Crystals of space group Pmmm: mean nearest-neighbour distance and density

This page collects calculated mean nearest-neighbour distance and density for 7 crystals of space group Pmmm. The calculations used PBEsol as implemented in VASP 6.6.1.

```
crystal    mean nearest-neighbour distance (Å)  density (g/cm³)
Zr2TiNbO8                                 2.03            5.232
ZrTaV2Si4                                 2.54            6.899
V2GeSn                                    2.63            7.757
Pb4Se3S                                   3.01            8.210
Al5W3                                     2.67            9.510
Hg8Te7S                                   2.91            9.961
Nb3Ru4Mo                                  2.69           10.617
```

Sorting by density roughly sorts by mean nearest-neighbour distance too: a higher density mostly goes with a larger mean nearest-neighbour distance. Nb3Ru4Mo goes against this tendency. Its density is higher than that of Pb4Se3S (10.617 g/cm³ against 8.210 g/cm³), yet its mean nearest-neighbour distance is smaller (2.69 Å against 3.01 Å). The density is highest for Nb3Ru4Mo and lowest for Zr2TiNbO8, with values of 10.617 g/cm³ and 5.232 g/cm³.